The surface energy and mean nearest-neighbour distance tabulated here were calculated for 6 films with (100) faces that contain nitrogen. The calculations used MACE-MPA-0 and were run in MACE.

| crystal | crystal structure | film | surface energy (J/m²) | mean nearest-neighbour distance (Å) |
|---|---|---|---|---|
| Al3AsN2(100) | Imm2 | 9.9 Å | 1.1 | 1.9675 |
| LaNiBN(100) | P4/nmm | 7.4 Å | 1.4 | 1.8562 |
| TiMoN(100) | I-4m2 | 6.3 Å | 2.0 | 2.0302 |
| Nb2V2CN3(100) | Imm2 | 7.2 Å | 2.0 | 2.0424 |
| ZrTiN(100) | Pmn2_1 | 4.7 Å | 2.1 | 2.0209 |
| Zr2Ti2NbN5(100) | C2/m | 8.9 Å | 2.4 | 2.0865 |

As a rule, though not without exceptions, the crystals with a higher surface energy are also those with a larger mean nearest-neighbour distance. An exception is ZrTiN(100) compared with Nb2V2CN3(100): although the surface energy of ZrTiN(100) is higher (2.1 J/m² against 2.0 J/m²), its mean nearest-neighbour distance is smaller (2.0209 Å against 2.0424 Å).